For 9 crystals that contain arsenic I ran r2SCAN calculations in VASP. The table shows the resulting density, formation energy and volume per atom. The mean atomic mass isn't a calculated result. It follows directly from the formula.

| crystal | structure | density (g/cm³) | formation energy (eV/atom) | volume per atom (Å³) | mean atomic mass (u) |
|---|---|---|---|---|---|
| Na6SbAsO8 | P23 | 3.35 | -1.790 | 14.34 | 29 |
| CsAsF6 | R-3 | 4.01 | -2.666 | 16.67 | 40 |
| Mg2ZnAs2 | P3m1 | 4.39 | -0.607 | 19.96 | 53 |
| Ga4B2As3N3 | Cm | 5.28 | -0.010 | 14.88 | 47 |
| In3AgAs2Se2 | P-4m2 | 5.57 | -0.455 | 28.32 | 95 |
| InB5Sb4As2 | P3m1 | 5.89 | 0.266 | 18.94 | 67 |
| In4Sb3As | Cmmm | 7.16 | 0.133 | 26.06 | 112 |
| TaNbMo2As8 | P1 | 8.38 | -0.406 | 17.59 | 89 |
| PdPtAs4 | P2_1/c | 9.16 | -0.485 | 18.16 | 100 |

The density and the mean atomic mass follow each other fairly well: a higher density mostly means a higher mean atomic mass, with some exceptions. I'd point to Ga4B2As3N3 and Mg2ZnAs2 as one exception. The density is 5.28 g/cm³ for Ga4B2As3N3 and 4.39 g/cm³ for Mg2ZnAs2, while the mean atomic mass is 47 u for Ga4B2As3N3 and 53 u for Mg2ZnAs2, so the mean atomic mass of Ga4B2As3N3 is lower despite its higher density. Although its atoms are heavier, Mg2ZnAs2 is the less dense of the two because they take up more room: 19.96 Å³ per atom against 14.88 Å³ for Ga4B2As3N3. Of all the entries, PdPtAs4 comes out with the highest density (9.16 g/cm³), while the lowest density belongs to Na6SbAsO8 (3.35 g/cm³).